Density and band gap across crystals of space group P1, computed values

For 10 crystals of space group P1 we computed the density and band gap with PBEsol in VASP, and the results are collected in the table. Unlike the other columns, the mean atomic mass needs no calculation. It follows from the formula.

| crystal | mean atomic mass (u) | density (g/cm³) | band gap (eV) |
|---|---|---|---|
| TaNbSb2 | 129 | 10.384 | 0.0 |
| ZrW3O8 | 64 | 10.166 | 0.0 |
| La8Se7SO4 | 88 | 6.206 | 2.0 |
| In4Cu4Te3SeS4 | 81 | 5.583 | 0.0 |
| Sn6Te3SeS4 | 93 | 5.551 | 0.0 |
| KNaGa2O4 | 33 | 4.849 | 3.0 |
| Cd4Si3GeAs4P4 | 64 | 4.728 | 0.9 |
| AlGa5As4P2 | 61 | 4.676 | 1.0 |
| MgZn3Si2Ge2O12 | 31 | 4.514 | 2.9 |
| Mg3ZnSi4As8 | 53 | 3.841 | 1.1 |

The density and the mean atomic mass broadly move together here. Where the density is higher, the mean atomic mass is mostly higher too. An example that breaks the trend is ZrW3O8, which has a higher density than Sn6Te3SeS4 (10.166 g/cm³ and 5.551 g/cm³) but a mean atomic mass that is lower (64 u and 93 u). The lower density of Sn6Te3SeS4 comes from the space its atoms fill. At 27.826 Å³ per atom, against 10.491 Å³ for ZrW3O8, this more than offsets their greater mass. A further exception is KNaGa2O4 compared with AlGa5As4P2: KNaGa2O4 has the higher density (4.849 g/cm³ against 4.676 g/cm³), yet its mean atomic mass is lower (33 u against 61 u). Density is the mean atomic mass divided by the volume per atom. The heavier atoms of AlGa5As4P2 are spread over 21.816 Å³ each, against 11.366 Å³ for KNaGa2O4, so AlGa5As4P2 ends up less dense. The mean density is 4.361 g/cm³ among the 3 crystals that contain silicon and 6.774 g/cm³ among the rest.